The mean nearest-neighbour distance, electron affinity, minimum direct gap and surface energy given here for 9 films that contain oxygen came from r2SCAN+D3(BJ)-ATM calculations run in the unnamed code.

```
crystal          crystal structure    film  mean nearest-neighbour distance (Å)  electron affinity (eV)  minimum direct gap (eV)  surface energy (J/m²)
Li2MgZrO4(100)               I-4m2   8.4 Å                               2.0412                    1.17                      4.3                    1.2
KSrCO3F(11-20)               P-6m2   5.2 Å                               1.8215                    1.27                      4.2                    0.6
Sr2ZrTiO6(100)                I4/m   5.6 Å                               2.0091                    1.59                      4.1                    1.2
LiTaO3(11-20)                  R3c   7.8 Å                               1.8960                    3.75                      3.6                    1.7
SiGeO4(100)                   Cmmm   9.2 Å                               1.7615                    4.71                      3.4                    1.6
NbGaO4(010)                   P2/c  11.1 Å                               1.8857                    4.54                      3.2                    1.4
Ta2O5(010)                    Cmmm  13.0 Å                               1.9251                    4.47                      2.5                    0.9
MgSnO3(11-20)                  R-3   8.0 Å                               1.9979                    5.08                      2.0                    1.9
Na2LiRh3O6(010)               C2/m   9.4 Å                               2.0526                    3.45                      0.3                    2.2
```

At the two ends of the range of minimum direct gap stood Li2MgZrO4(100) with 4.3 eV and Na2LiRh3O6(010) with 0.3 eV. A larger electron affinity tended to go with a smaller minimum direct gap in this table. SiGeO4(100) and Na2LiRh3O6(010) did not fit this. The electron affinity of SiGeO4(100) was larger (4.71 eV against 3.45 eV), but its minimum direct gap, 3.4 eV, was larger than the 0.3 eV of Na2LiRh3O6(010).